Calculations with r2SCAN in VASP 6.6.1 gave net spin moment per atom and ionisation energy for 8 films with (11-20) faces. The results are listed below. These calculations start from structures relaxed with another method, PBEsol.

| crystal | crystal structure | film | net moment per atom (μB) | ionisation energy (eV) |
|---|---|---|---|---|
| Cs2TiPCl(11-20) | P-6m2 | 4.3 Å | 0.400 | 2.95 |
| MnTe(11-20) | wurtzite | 6.6 Å | 2.500 | 4.89 |
| LiCrPBr(11-20) | P3m1 | 7.0 Å | 0.750 | 4.88 |
| MnCdTe2(11-20) | P3m1 | 9.0 Å | 1.250 | 5.16 |
| EuZn2AsP(11-20) | P3m1 | 4.1 Å | 1.400 | 3.41 |
| NiP2O6(11-20) | P-31m | 9.0 Å | 0.222 | 7.79 |
| CrCuS2(11-20) | R3m | 6.9 Å | 0.750 | 5.03 |
| KGdS2(11-20) | R-3m | 8.1 Å | 1.750 | 4.73 |

The net spin moment per atom is largest for MnTe(11-20) (2.500 μB) and smallest for NiP2O6(11-20) (0.222 μB). In this table, the net spin moment per atom does not follow the ionisation energy in any clear way. 4 crystals contain phosphorus. Their mean net spin moment per atom is 0.693 μB. For the others it is 1.562 μB.